**Table of maximum shift of a host atom and defect formation energy for lithium interstitials**

For 11 lithium interstitials, the maximum shift of a host atom and defect formation energy were calculated with PBEsol using VASP, and the results are collected below.

| crystal | crystal structure | defect | max. shift of a host atom (Å) | defect formation energy (eV) |
|---|---|---|---|---|
| InCuO2 | P6_3/mmc | Li interstitial, cell of 33 atoms | 0.35 | -0.602 |
| PbTe | rock salt | Li interstitial, cell of 33 atoms | 0.27 | -0.292 |
| SiO2 | P3_121 | Li interstitial, cell of 28 atoms | 0.18 | 1.311 |
| YHSe | P-6m2 | Li interstitial, cell of 25 atoms | 0.10 | 0.901 |
| BaTiO3 | P4mm | Li interstitial, cell of 31 atoms | 0.38 | 0.618 |
| Si3Ge3N8 | P-6 | Li interstitial, cell of 29 atoms | 0.21 | 1.237 |
| TiO2 | P4_2/mnm | Li interstitial, cell of 25 atoms | 0.21 | -1.205 |
| Si5Ge | C2/m | Li interstitial, cell of 25 atoms | 0.09 | 0.095 |
| Li3BrO | Pm-3m | Li interstitial, cell of 41 atoms | 0.94 | 3.163 |
| Si | diamond | Li interstitial, cell of 33 atoms | 0.09 | 0.113 |
| ZrHfO4 | I4_1/a | Li interstitial, cell of 25 atoms | 0.30 | 1.735 |

Splitting the table helps here: 6 crystals contain oxygen, with a mean maximum shift of a host atom of 0.39 Å, against 0.15 Å for the others. Sorting the crystals by defect formation energy does not bring any clear order into the maximum shift of a host atom. All defects here are neutral. Their energies refer to atoms exchanged with the pure elements.